Each row is one of 14 crystals of space group Pmm2. The columns give the band gap, maximum zone-centre phonon frequency without LO shift and transverse speed of sound. These are calculated values, obtained with PBEsol in GPAW 26.7.0.

```
crystal     band gap (eV)  max. phonon at Γ, no LO shift (cm⁻¹)  transverse speed of sound (km/s)
BaZr2SnO6             2.7                                   694                               3.2
NaYSO                 1.9                                   431                               1.5
Zn3CdTe3Se            0.9                                   203                               2.0
B4SbAsP2              0.6                                   735                               5.2
Al8BiAs7              0.5                                   376                               3.0
MgGeCS                0.4                                   712                               3.4
GaIn3Sb4              0.0                                   204                               2.0
TiTaGe2               0.0                                   320                               2.7
ZnHgTeSe              0.0                                   186                               1.6
Hg4Te3S               0.0                                   233                               1.3
TaNbN2                0.0                                   589                               4.6
SiGe2Pb               0.0                                   342                               2.3
CdGeCS                0.0                                   721                               2.8
TiNbN2                0.0                                   583                               5.2
```

As a rule of thumb, a higher maximum zone-centre phonon frequency without LO shift comes with a higher transverse speed of sound in this table. Some crystals do not follow it. Compare CdGeCS and TiNbN2. CdGeCS has the higher maximum zone-centre phonon frequency without LO shift, 721 cm⁻¹ against 583 cm⁻¹. But its transverse speed of sound is lower, 2.8 km/s against 5.2 km/s. Compare B4SbAsP2 (maximum zone-centre phonon frequency without LO shift 735 cm⁻¹, transverse speed of sound 5.2 km/s) with CdGeCS (maximum zone-centre phonon frequency without LO shift 721 cm⁻¹, transverse speed of sound 2.8 km/s). The maximum zone-centre phonon frequency without LO shift is close, the transverse speed of sound is clearly different. For the 3 crystals that contain tellurium, the transverse speed of sound averages 1.6 km/s. For the remaining crystals it averages 3.3 km/s.

PBEsol usually gives band gaps that are smaller than measured values. These calculations do not show whether all of these crystals can be made. Some exist only on paper.